Crystals of space group P-6 that contain arsenic: lattice parameter c, net spin moment per atom, formation energy and volume per atom

Below are the calculated lattice parameter c, net spin moment per atom, formation energy and volume per atom of 15 crystals of space group P-6 that contain arsenic. All values were obtained with PBE+U in VASP.

```
crystal       c (Å)  net moment per atom (μB)  formation energy (eV/atom)  volume per atom (Å³)
Eu2Fe12As4P3  3.681                     0.127                       -0.37                 13.60
Eu2Os12As7    4.115                     0.635                        0.13                 16.38
Gd2Ni12As7    3.856                     0.000                       -0.52                 13.94
Eu2Ni12As4P3  3.812                     0.004                       -0.54                 13.65
Gd5Ni6Pd3As7  4.193                     1.681                       -0.81                 17.51
Gd2Ni12As4P3  3.793                     0.001                       -0.62                 13.36
Gd2Mn12As7    3.658                     0.647                       -0.36                 14.81
EuScCu12As7   3.962                     0.331                       -0.20                 15.91
Eu2Mn9Ru3As7  3.815                     0.171                       -0.27                 15.00
Gd2Mn12As3P4  3.561                     0.512                       -0.54                 13.76
Eu2Co3Cu9As7  3.950                     0.690                       -0.20                 15.35
Gd5Ni9As4P3   4.051                     1.680                       -0.84                 15.96
Eu2Co3Ni9As7  3.824                     0.004                       -0.43                 14.12
Eu2Ag12As7    4.296                     0.662                       -0.15                 20.56
Gd2Mn9Cr3As7  3.677                     0.547                       -0.32                 14.93
```

The largest lattice parameter c in the table belongs to Eu2Ag12As7, at 4.296 Å. The smallest lattice parameter c belongs to Gd2Mn12As3P4, at 3.561 Å. Where the lattice parameter c is larger, the volume per atom is usually larger as well.

The tendency does not hold for Eu2Ni12As4P3 and Gd2Mn12As7. Although Eu2Ni12As4P3 has the larger lattice parameter c, 3.812 Å compared with 3.658 Å, its volume per atom of 13.65 Å³ is smaller than the 14.81 Å³ of Gd2Mn12As7. For the 4 crystals that contain manganese, the mean lattice parameter c is 3.678 Å. For the remaining crystals it is 3.958 Å.

Some of these crystals exist only on paper, and calculations of this type do not tell whether all of them can be made.